Using the unnamed code with PBEsol, we computed the volume per atom and basal-plane Drude plasma energy of 9 crystals of three elements. The results are listed in the table.

\begin{tabular}{lrrr}
\hline
crystal & structure & volume per atom (Å³) & basal-plane Drude plasma energy (eV) \\
\hline
LiAgGe & P6\_3/mmc & 16.4 & 5.77 \\
TaW2Mo & P4mm & 16.0 & 7.27 \\
TiTa3Ru2 & P4/mmm & 15.9 & 4.10 \\
MgTiPt2 & P4/mmm & 15.2 & 4.46 \\
TiTa2Ru3 & P4/mmm & 15.0 & 5.41 \\
LuCu2Si2 & I4/mmm & 14.8 & 4.98 \\
AlNiAg & I4mm & 13.6 & 6.99 \\
Al3NiCu2 & P-3m1 & 12.4 & 6.71 \\
TiWC & R3m & 12.4 & 3.13 \\
\hline
\end{tabular}

The 3 crystals that contain tantalum had a mean volume per atom of 15.6 Å³, while the mean for the remaining crystals was 14.1 Å³. Within this set of crystals, basal-plane Drude plasma energy and volume per atom showed no clear connection.